We calculate the minimum direct gaps of 14 crystals that contain selenium with PBEsol, using GPAW 26.7.0, and collect the values in the table below. A relaxation with PBE provides the crystal structures used here. The column for mean atomic mass comes from the formula alone and not from the calculations.

```
crystal               minimum direct gap (eV)  mean atomic mass (u)
Pb3Te2Se (P-3m1)                         0.59                159.30
Li2HfWSe6 (R3)                           0.41                 85.00
Cd2SeS (P3m1)                            0.47                 83.96
TeSe2 (P4_32_12)                         0.89                 95.18
Mg4Te2SeS (Pm)                           1.45                 57.93
ZnAg2SiSe4 (I-4)                         0.66                 78.14
SrAgSeF (P4/nmm)                         0.91                 73.36
NaLi2ZrCuSe4 (P-42m)                     2.28                 56.39
Sc2Sb2Te5Se (Pm)                         0.90                105.04
Sc2GaInSe6 (R3)                          0.40                 74.83
Pb5SeS4 (Immm)                           0.31                124.32
MgBeSe2 (P6_3mc)                         2.50                 47.81
SnPbTeSe (R3m)                           0.24                133.12
Pb3TeSeS (P3m1)                          0.47                143.37
```

In most cases, a crystal with a higher mean atomic mass has a smaller minimum direct gap. Compared with Sc2GaInSe6, Sc2Sb2Te5Se has a higher mean atomic mass, 105.04 u against 74.83 u, but a minimum direct gap that is larger, 0.90 eV against 0.40 eV. Averaged over the 4 crystals that contain lead, the minimum direct gap is 0.40 eV, compared with 1.09 eV for the rest.